We calculated effective hole mass, minimum direct gap and effective electron mass for 14 crystals with the zinc-blende structure. The runs used GLLB-SC in GPAW 26.7.0. Results are in the table. All geometries come from a prior relaxation with PBEsol. Unlike the other columns, mean atomic mass is not a calculated value. It is set by the formula.

| crystal | hole mass (mₑ) | minimum direct gap (eV) | electron mass (mₑ) | mean atomic mass (u) |
|---|---|---|---|---|
| CdTe | 0.198 | 1.5 | 0.09 | 120 |
| ZnTe | 0.214 | 2.1 | 0.11 | 96 |
| CdSe | 0.237 | 1.4 | 0.10 | 96 |
| AlSb | 0.220 | 2.7 | 0.35 | 74 |
| CdS | 0.380 | 2.4 | 0.17 | 72 |
| ZnSe | 0.273 | 2.4 | 0.12 | 72 |
| BeTe | 0.295 | 4.9 | 0.35 | 68 |
| GaP | 0.243 | 3.0 | 0.32 | 50 |
| ZnS | 0.406 | 3.8 | 0.20 | 49 |
| BeSe | 0.384 | 6.1 | 0.35 | 44 |
| BAs | 0.231 | 3.9 | 0.29 | 43 |
| AlP | 0.392 | 4.7 | 0.33 | 29 |
| BP | 0.284 | 4.1 | 0.31 | 21 |
| BeS | 0.493 | 7.5 | 0.37 | 21 |

The effective electron mass ranges from 0.09 mₑ for CdTe to 0.37 mₑ for BeS. The trend is positive. Crystals whose minimum direct gap is larger usually show a larger effective electron mass.

An exception: BP has a larger minimum direct gap than AlSb (4.1 eV, 2.7 eV), but a smaller effective electron mass (0.31 mₑ, 0.35 mₑ). BAs and GaP are another exception. BAs has the larger minimum direct gap (3.9 eV against 3.0 eV), but its effective electron mass is smaller (0.29 mₑ against 0.32 mₑ). Grouped by whether they contain cadmium: mean effective electron mass is 0.12 mₑ for the 3 that do and 0.28 mₑ for those that do not. The effective electron mass decreases step by step down the group: CdS 0.17 mₑ, CdSe 0.10 mₑ, CdTe 0.09 mₑ.